Crystals of two elements: calculated density, Fermi velocity and density of states near the Fermi level

For 19 crystals of two elements, the table gives the density, Fermi velocity and density of states near the Fermi level as we calculate them with revPBE, using SIESTA 5.4.2.

```
crystal             density (g/cm³)  mean Fermi velocity (×10⁵ m/s)  DOS within 0.2 eV of the Fermi level (states/eV per atom)
Ca2N (R-3m)                     2.1                            4.91                                                        0.3
AlCo (CsCl type)                6.0                            3.00                                                        0.5
ZrCu (R-3m)                     7.0                            3.85                                                        1.1
Nb2Cu (P4/mmm)                  7.5                            4.28                                                        0.7
NbN (rock salt)                 8.1                            8.04                                                        0.5
MoGe (WC type)                  8.5                            3.75                                                        0.4
MoC (WC type)                   8.5                            5.46                                                        0.2
LiPd3 (Cu3Au type)              9.0                            3.01                                                        1.0
NbMo2 (CdI2 type)               9.1                            5.47                                                        0.9
GaRu (CsCl type)               10.0                            4.47                                                        1.0
IrSn2 (fluorite)               10.6                            7.20                                                        0.5
TaNb (CsCl type)               12.3                            5.21                                                        1.5
ZrIr (CsCl type)               13.0                            5.84                                                        0.9
AuPd3 (Cu3Au type)             13.1                            2.81                                                        1.3
TaMo (Cmmm)                    13.4                            6.46                                                        0.7
NbW2 (CdI2 type)               14.6                            5.50                                                        0.8
NiW (CsCl type)                14.7                            2.90                                                        1.5
PdPt (I4_1/amd)                16.1                            2.54                                                        2.0
PtRh (R-3m)                    16.4                            3.98                                                        1.8
```

- Ca2N gives the lowest density we find in this table, 2.1 g/cm³, while PtRh gives the highest density, 16.4 g/cm³.
- The density of states near the Fermi level tends to rise with the density: where the density is higher, the density of states near the Fermi level is mostly higher too.
- IrSn2 and ZrCu go against this tendency. The density of IrSn2 is higher (10.6 g/cm³ against 7.0 g/cm³), yet its density of states near the Fermi level is lower (0.5 states/eV per atom against 1.1 states/eV per atom).